Computed mean nearest-neighbour distance, lattice parameter b and formation energy across crystals of space group Imm2 that contain nitrogen

Calculated mean nearest-neighbour distance, lattice parameter b and formation energy are given for 10 crystals of space group Imm2 that contain nitrogen, using HSE06 as implemented in the unnamed code. Unlike the other columns, the mean atomic mass comes from the formula alone.

```
crystal    mean atomic mass (u)  mean nearest-neighbour distance (Å)   b (Å)  formation energy (eV/atom)
ZrHfTiN3                   59.9                               2.1953  4.4464                      -1.776
Ti2RuMoN2                  53.5                               2.0595  4.2200                      -0.853
Ti2NbMoN2                  52.1                               2.0357  4.1845                      -0.970
ZrTiMoN3                   46.2                               2.1258  4.3743                      -1.265
LaSc3InN5                  45.9                               2.2358  4.5847                      -1.348
ZrTiNbN3                   45.7                               2.1576  4.3853                      -1.555
Ti2VMoN2                   45.1                               1.9782  4.2297                      -0.987
YSc3InN5                   40.9                               2.2639  4.6134                      -1.524
Sc3GaInN5                  38.9                               2.1896  4.5078                      -1.172
ZrTiVN3                    38.7                               2.0955  4.3281                      -1.508
```

Lattice parameters b range from 4.1845 Å for Ti2NbMoN2 to 4.6134 Å for YSc3InN5. The data show a tendency for lattice parameter b to be larger where mean nearest-neighbour distance is larger.

An exception is ZrHfTiN3, whose mean nearest-neighbour distance of 2.1953 Å exceeds that of Sc3GaInN5 (2.1896 Å), yet whose lattice parameter b (4.4464 Å) is smaller than that of Sc3GaInN5 (4.5078 Å). The 3 crystals that contain indium have a mean lattice parameter b of 4.5686 Å, the others 4.3098 Å.